Table: density and longitudinal speed of sound for crystals that contain hydrogen

This page gives calculated density and longitudinal speed of sound for 13 crystals that contain hydrogen. The calculations were done in Quantum ESPRESSO at the PBEsol level. The mean atomic mass column is taken from the formula rather than from the calculations.

```json
[
  {"crystal": "Li2HF", "structure": "C2/m", "mean atomic mass (u)": 8, "density (g/cm³)": 1.745, "longitudinal speed of sound (km/s)": 8.023},
  {"crystal": "NaHO", "structure": "P2_1/m", "mean atomic mass (u)": 13, "density (g/cm³)": 2.115, "longitudinal speed of sound (km/s)": 4.614},
  {"crystal": "TiH2", "structure": "I4/mmm", "mean atomic mass (u)": 17, "density (g/cm³)": 3.970, "longitudinal speed of sound (km/s)": 6.867},
  {"crystal": "Li4HCl3", "structure": "Pm-3m", "mean atomic mass (u)": 17, "density (g/cm³)": 1.876, "longitudinal speed of sound (km/s)": 5.995},
  {"crystal": "Ti3NbH8", "structure": "Pm-3m", "mean atomic mass (u)": 20, "density (g/cm³)": 4.726, "longitudinal speed of sound (km/s)": 6.046},
  {"crystal": "Ca2HN", "structure": "R-3m", "mean atomic mass (u)": 24, "density (g/cm³)": 2.539, "longitudinal speed of sound (km/s)": 6.582},
  {"crystal": "KNaPdH4", "structure": "I-4m2", "mean atomic mass (u)": 25, "density (g/cm³)": 2.615, "longitudinal speed of sound (km/s)": 3.377},
  {"crystal": "SrAl2H2", "structure": "P-3m1", "mean atomic mass (u)": 29, "density (g/cm³)": 2.993, "longitudinal speed of sound (km/s)": 5.729},
  {"crystal": "SrH2", "structure": "fluorite", "mean atomic mass (u)": 30, "density (g/cm³)": 3.061, "longitudinal speed of sound (km/s)": 4.852},
  {"crystal": "ZrH2", "structure": "I4/mmm", "mean atomic mass (u)": 31, "density (g/cm³)": 5.791, "longitudinal speed of sound (km/s)": 5.632},
  {"crystal": "Na2PtH4", "structure": "I4/mmm", "mean atomic mass (u)": 35, "density (g/cm³)": 4.545, "longitudinal speed of sound (km/s)": 3.073},
  {"crystal": "AgHF2", "structure": "R-3m", "mean atomic mass (u)": 37, "density (g/cm³)": 4.379, "longitudinal speed of sound (km/s)": 3.377},
  {"crystal": "Cs5KTe2H2", "structure": "I4/mmm", "mean atomic mass (u)": 96, "density (g/cm³)": 4.291, "longitudinal speed of sound (km/s)": 2.497}
]
```

Of all crystals in the table, Li2HF has the highest longitudinal speed of sound (8.023 km/s) and Cs5KTe2H2 the lowest longitudinal speed of sound (2.497 km/s). On the whole, the mean atomic mass and the longitudinal speed of sound move in opposite directions: a higher mean atomic mass tends to come with a lower longitudinal speed of sound.

Ca2HN and NaHO go the other way. Although the mean atomic mass of Ca2HN (24 u) is higher than that of NaHO (13 u), the longitudinal speed of sound of Ca2HN (6.582 km/s) is higher than that of NaHO (4.614 km/s). The 3 crystals that contain sodium have a mean longitudinal speed of sound of 3.688 km/s, the others one of 5.560 km/s.